**Log entry: gap between filled and empty levels and maximum shift of a host atom of oxygen vacancies**

For 7 oxygen vacancies we now have gap between filled and empty levels and maximum shift of a host atom, calculated at the PBEsol level in the unnamed plane-wave code. They are all in the table.

| crystal | crystal structure | defect | gap between filled and empty levels (eV) | max. shift of a host atom (Å) |
|---|---|---|---|---|
| SiO2 | Ima2 | O vacancy (site 3 of 3), cell of 47 atoms | 5.253 | 0.39 |
| HfO2 | P4_2/nmc | O vacancy, cell of 47 atoms | 1.349 | 0.25 |
| ZrO2 | Pca2_1 | O vacancy (4-fold site), cell of 23 atoms | 1.053 | 0.08 |
| SrSc2ZrO6 | Pmc2_1 | O vacancy (site 4 of 4), cell of 39 atoms | 0.791 | 0.13 |
| MgZnO2 | P3m1 | O vacancy (site 5 of 6), cell of 47 atoms | 0.687 | 0.12 |
| CoMoTeO6 | – | O vacancy (1-fold site), sheet, cell of 35 atoms | 0.142 | 2.99 |
| CsNbWO6 | Imma | O vacancy (next to 2 Nb), cell of 35 atoms | 0.000 | 0.23 |

The gap between filled and empty levels of the O vacancy in SiO2 is largest in the table at 5.253 eV, while that of the O vacancy in CsNbWO6 is smallest at 0.000 eV. There is no obvious pattern linking maximum shift of a host atom to gap between filled and empty levels among these crystals.